### Crystals that contain phosphorus: longitudinal speed of sound, formation energy and bulk modulus

For 11 crystals that contain phosphorus, the longitudinal speed of sound, formation energy and bulk modulus were calculated with PET-MAD-S 1.6 using UPET, and the results are collected in the table below.

```
crystal              longitudinal speed of sound (km/s)  formation energy (eV/atom)  bulk modulus (GPa)
In4BiSbP2 (Pm)                                      3.8                     −0.2005                50.7
AlGa3Sb3P (Cm)                                      4.5                     −0.2742                54.3
In3SbP2 (C222_1)                                    4.2                     −0.2917                56.5
AlGaInSb2P (C222_1)                                 4.4                     −0.2938                54.3
In5As4P (Imm2)                                      4.1                     −0.3769                57.1
Ga8Sb2As3P3 (Pm)                                    4.9                     −0.3787                63.9
Ga5AsP3N (Cm)                                       5.8                     −0.4121                87.4
Al4Sb2AsP (Pm)                                      5.3                     −0.4260                60.3
Al5P4N (Imm2)                                       8.3                     −0.7658                94.5
TaNb3As2P2 (Cm)                                     5.9                     −0.9218               164.4
Cs2Na2PBr (P4mm)                                    2.8                     −0.9518                15.0
```

Crystals with a higher bulk modulus tend, on the whole, to have a higher longitudinal speed of sound as well. One departure from the trend involves In5As4P and AlGa3Sb3P. The bulk modulus is 57.1 GPa for In5As4P and 54.3 GPa for AlGa3Sb3P, whereas the longitudinal speed of sound is 4.1 km/s and 4.5 km/s respectively, so the longitudinal speed of sound of In5As4P is lower despite its higher bulk modulus. The bulk modulus ranges from 15.0 GPa for Cs2Na2PBr up to 164.4 GPa for TaNb3As2P2.